Notes on crystals that contain silver: formation energy, volume per atom and density

This table gives the formation energy, volume per atom and density of 15 crystals that contain silver. The values are results of calculations with PBEsol in VASP 6.6.1. One column differs in kind. The mean atomic mass follows from the formula and is not a calculated result.

| crystal | formation energy (eV/atom) | mean atomic mass (u) | volume per atom (Å³) | density (g/cm³) |
|---|---|---|---|---|
| AgAu3Sn4 (Pmma) | -0.16 | 147 | 22.5 | 10.8 |
| Ag5AuSn2 (Amm2) | -0.06 | 122 | 18.2 | 11.1 |
| InAgBi (Imm2) | 0.09 | 144 | 24.0 | 10.0 |
| Ti2Ag2SiGe (Pmn2_1) | -0.32 | 69 | 15.8 | 7.2 |
| GaAgSn (I4mm) | 0.04 | 99 | 20.0 | 8.2 |
| In3Ag5 (Pm) | -0.02 | 110 | 18.9 | 9.7 |
| InAgW2O8 (P2) | -1.83 | 60 | 12.4 | 8.0 |
| LiAg3O2 (Pn-3m) | -0.21 | 60 | 14.1 | 7.1 |
| InAg7O4 (C2/m) | -0.14 | 78 | 17.7 | 7.3 |
| Ag5Au4Sn3 (P3m1) | -0.07 | 140 | 18.5 | 12.6 |
| Zn2AlAg2As (P4mm) | 0.08 | 75 | 16.9 | 7.3 |
| AlAgTeS (R3m) | -0.37 | 74 | 20.2 | 6.0 |
| Ag2Hg4Pd3 (Fmm2) | -0.11 | 149 | 17.6 | 14.1 |
| Tl3Ag (Fm-3m) | 0.14 | 180 | 25.4 | 11.8 |
| InFe4AgO8 (F-43m) | -1.07 | 41 | 11.5 | 5.9 |

- Among these crystals, the formation energy of Tl3Ag is highest, namely 0.14 eV/atom. That of InAgW2O8 is lowest, namely -1.83 eV/atom.
- Crystals with a higher mean atomic mass tend to have a higher formation energy as well. The rule is not strict.
- Compare AgAu3Sn4 and Zn2AlAg2As. The mean atomic mass of AgAu3Sn4 is higher, at 147 u against 75 u. Yet its formation energy is lower: -0.16 eV/atom against 0.08 eV/atom.
- The mean formation energy is -0.81 eV/atom among the 4 crystals that contain oxygen. It is -0.07 eV/atom among all other entries.